Calculated surface energy and mean nearest-neighbour distance of films with (110) faces that contain tungsten

The table below lists 12 films with (110) faces that contain tungsten with their surface energy and mean nearest-neighbour distance. All values were calculated with EAM in LAMMPS.

| crystal | crystal structure | film | surface energy (J/m²) | mean nearest-neighbour distance (Å) |
|---|---|---|---|---|
| AgW4(110) | I4/mmm | 9.1 Å | 2.10 | 2.71 |
| Ta2W(110) | P4/mmm | 9.2 Å | 2.11 | 2.76 |
| Ta4WMo5(110) | P4/mmm | 4.5 Å | 2.18 | 2.70 |
| Ta2W2Mo(110) | I4mm | 9.1 Å | 2.22 | 2.73 |
| TaW2Mo2(110) | I4/mmm | 6.8 Å | 2.25 | 2.71 |
| WMo3(110) | P4/mmm | 4.4 Å | 2.27 | 2.68 |
| TaWMo2(110) | Heusler | 9.0 Å | 2.29 | 2.72 |
| W4Mo3(110) | I4/mmm | 8.9 Å | 2.41 | 2.71 |
| W3Mo4(110) | C2/m | 12.9 Å | 2.53 | 2.70 |
| Re2W5(110) | C2/m | 8.6 Å | 2.63 | 2.64 |
| TaW(110) | Cmme | 9.2 Å | 2.63 | 2.70 |
| W2Mo(110) | Cmme | 5.1 Å | 2.85 | 2.65 |

W2Mo(110) comes out on top in surface energy, at 2.85 J/m², while AgW4(110) sits at the bottom with 2.10 J/m². Crystals with a larger mean nearest-neighbour distance tend to have a lower surface energy, though not in every case.

An example that breaks the pattern: TaWMo2(110) (mean nearest-neighbour distance 2.72 Å, surface energy 2.29 J/m²) and Ta4WMo5(110) (mean nearest-neighbour distance 2.70 Å, surface energy 2.18 J/m²). Although the mean nearest-neighbour distance of TaWMo2(110) is larger, its surface energy is higher. A further counterexample: Ta2W2Mo(110) has a larger mean nearest-neighbour distance than AgW4(110) (2.73 Å and 2.71 Å), yet the surface energy of Ta2W2Mo(110) is higher, at 2.22 J/m² against 2.10 J/m² for AgW4(110).